The table lists surface energy and mean nearest-neighbour distance for 9 films that contain cobalt, all calculated with PET-OMat-S in UPET.

| crystal | crystal structure | film | surface energy (J/m²) | mean nearest-neighbour distance (Å) |
|---|---|---|---|---|
| Co2SiGe(100) | P2_1 | 17.9 Å | 1.39 | 2.332 |
| CoCu(11-20) | WC type | 6.2 Å | 1.97 | 2.378 |
| MnCoB4(110) | Pmm2 | 9.4 Å | 2.09 | 1.821 |
| Fe3CoNiPd(010) | Amm2 | 7.3 Å | 2.15 | 2.476 |
| FeCo(010) | Cmmm | 4.0 Å | 2.28 | 2.395 |
| Co3NiCu(010) | Imm2 | 7.1 Å | 2.32 | 2.415 |
| TaCo3(111) | Cu3Au type | 10.4 Å | 2.41 | 2.532 |
| CoNi4(001) | C2/m | 15.7 Å | 2.43 | 2.441 |
| Co3Ni2Pt(001) | I4_1/amd | 5.3 Å | 2.53 | 2.536 |

There is a general tendency for a higher surface energy to come with a larger mean nearest-neighbour distance. Compared with Fe3CoNiPd(010), Co3NiCu(010) has a higher surface energy, 2.32 J/m² against 2.15 J/m², and nevertheless a smaller mean nearest-neighbour distance, 2.415 Å against 2.476 Å. Averaged over the 4 crystals that contain nickel, the surface energy is 2.36 J/m². The remaining crystals average 2.03 J/m². Range of surface energy: from 1.39 J/m² for Co2SiGe(100) up to 2.53 J/m² for Co3Ni2Pt(001).